The following 16 crystals of space group P3m1 that contain carbon were calculated with LDA. The program was SIESTA. The table shows their density and lattice parameter a. One column differs in kind. The mean atomic mass follows from the formula and is not a calculated result.

```
crystal,density (g/cm³),mean atomic mass (u),a (Å)
Ge2Sn3C,5.935,85.6,4.05
SiGe3Sn3C,5.418,76.8,4.00
GePb3C2,8.847,119.7,3.92
Ge6SnC,5.613,70.8,3.89
Si3Ge2C,3.904,40.3,3.62
Ge2SnPb3C2,8.374,113.7,3.57
Si5C,2.575,25.4,3.56
SiPb3C2,9.316,112.3,3.34
Nb3Ge2Sn3C4,6.469,69.0,3.33
Hf3Ta3Ge2C4,10.649,106.0,3.33
Nb3Ge2SnC2,6.826,70.8,3.26
ZrSi3C4,3.993,27.9,3.18
HfTiSi4C6,4.957,34.2,3.16
V4Ge3Sn2C3,6.013,57.9,3.14
TaSiSnC,8.799,84.9,3.11
Nb3VC2,7.612,58.9,3.05
```

Of all entries, Hf3Ta3Ge2C4 has the highest density (10.649 g/cm³). At the other end stands Si5C, with 2.575 g/cm³. On the whole, the mean atomic mass is higher where the density is higher. This is a tendency, not a law. Not every pair follows this. Nb3VC2 has a density of 7.612 g/cm³, and Ge2Sn3C one of 5.935 g/cm³. The mean atomic mass of Nb3VC2 is lower, however, at 58.9 u compared with 85.6 u. Why is Ge2Sn3C less dense than Nb3VC2, when its atoms are heavier? The answer lies in the volume per atom, 23.9 Å³ for Ge2Sn3C and 12.9 Å³ for Nb3VC2. Density is mean atomic mass divided by this volume. We may divide the table into two groups. The 3 crystals that contain lead have a mean density of 8.846 g/cm³. The others have one of 6.059 g/cm³.

It is usual for LDA to give slightly smaller volumes than measured, and thus slightly higher densities.